Table of lattice parameter a and density for crystals with the cubic Laves structure

For 7 crystals with the cubic Laves structure, the table gives the lattice parameter a and density as calculated with MS2 using VASP. Unlike the other columns, the mean atomic mass follows directly from the formula.

| crystal | a (Å) | density (g/cm³) | mean atomic mass (u) |
|---|---|---|---|
| YIr2 | 7.5008 | 14.9 | 157.78 |
| Ca2La | 10.1448 | 2.8 | 73.02 |
| ZrZn2 | 7.2966 | 7.6 | 73.99 |
| SrIr2 | 7.6581 | 14.0 | 157.35 |
| NbZn2 | 7.0275 | 8.6 | 74.56 |
| CaIr2 | 7.4966 | 13.4 | 141.51 |
| LaMg2 | 8.7277 | 3.7 | 62.51 |

The highest density is found for YIr2 and the lowest for Ca2La, with 14.9 g/cm³ and 2.8 g/cm³. Crystals with a higher mean atomic mass tend to have a higher density, though not in every case. One exception is Ca2La. It has a higher mean atomic mass than LaMg2, 73.02 u against 62.51 u, but a lower density, 2.8 g/cm³ against 3.7 g/cm³. Despite heavier atoms, Ca2La has the lower density of the two. Its atoms take up more room, 43.50 Å³ per atom compared with 27.70 Å³ for LaMg2, and density is mean atomic mass over volume per atom. A mean density of 14.1 g/cm³ holds for the 3 crystals that contain iridium, and one of 5.7 g/cm³ for the others.